A table of effective hole mass, density and mean nearest-neighbour distance for crystals of space group C2

Let me start with what is in the table: 9 crystals of space group C2 and their effective hole mass, density and mean nearest-neighbour distance, each value from a VASP 6.6.1 calculation with r2SCAN.

| crystal | hole mass (mₑ) | density (g/cm³) | mean nearest-neighbour distance (Å) |
|---|---|---|---|
| Na2TaNbO6 | 2.5 | 5.14 | 2.037 |
| ScInSi2O7 | 2.5 | 4.19 | 1.714 |
| BaCa3Pd2O6 | 1.7 | 5.44 | 2.132 |
| Nb2Pb3O8 | 1.2 | 7.36 | 1.978 |
| Cd2Cu3AgI8 | 0.7 | 5.30 | 2.662 |
| ZnGa4CdSe8 | 0.4 | 5.14 | 2.438 |
| YScN2 | 0.4 | 5.13 | 2.294 |
| Mg2Ag4GeSnSe8 | 0.4 | 5.09 | 2.522 |
| Al3InAg4Te8 | 0.3 | 5.43 | 2.684 |

- There's a trend here: go to a larger mean nearest-neighbour distance and the effective hole mass tends to be smaller.
- Not every pair fits. With 2.662 Å, Cd2Cu3AgI8 has a larger mean nearest-neighbour distance than ZnGa4CdSe8 (2.438 Å), and still its effective hole mass of 0.7 mₑ is larger than that of ZnGa4CdSe8, 0.4 mₑ.
- Here's one grouping: 4 crystals that contain oxygen, with a mean effective hole mass of 2.0 mₑ, and the others, with a mean of 0.4 mₑ.